I ran SevenNet-l3i5 calculations in SevenNet for 11 crystals that contain gallium, and the table collects the resulting Young's modulus and elastic constant C33. I include the mean atomic mass for reference. It depends only on the formula.

| crystal | Young's modulus (GPa) | C33 (GPa) | mean atomic mass (u) |
|---|---|---|---|
| LiGaS2 (P3m1) | 16 | 21.26 | 35.2 |
| Ga2SbP (P-4m2) | 77 | 80.45 | 73.0 |
| AlGaSbAs (R3m) | 64 | 94.21 | 73.3 |
| AlGa3As2P2 (P-4m2) | 90 | 103.16 | 56.0 |
| GaCu2Bi (P-6m2) | 32 | 110.50 | 101.4 |
| Ga2CO (R3m) | 152 | 172.07 | 41.9 |
| Mn3GaCo3Pb (P4mm) | 158 | 189.17 | 77.3 |
| YSc2Ga2N5 (I-4m2) | 138 | 197.00 | 38.8 |
| Y2AlGaO6 (P-6m2) | 188 | 243.78 | 37.1 |
| Al2GaInN4 (P3m1) | 211 | 313.65 | 36.8 |
| AlGaCu2O4 (P-3m1) | 170 | 508.65 | 36.0 |

Of all the crystals in the table, AlGaCu2O4 has the highest elastic constant C33, 508.65 GPa. The lowest elastic constant C33, 21.26 GPa, belongs to LiGaS2. I see a general tendency for the elastic constant C33 to be higher when the Young's modulus is higher. It is a tendency, not a law. Ga2SbP and GaCu2Bi break the pattern. With 77 GPa, Ga2SbP has the higher Young's modulus (against 32 GPa for GaCu2Bi), while its elastic constant C33 of 80.45 GPa is lower than the 110.50 GPa of GaCu2Bi.

Calculations like these cannot tell us whether all of these crystals can actually be made, and some of them exist only on paper.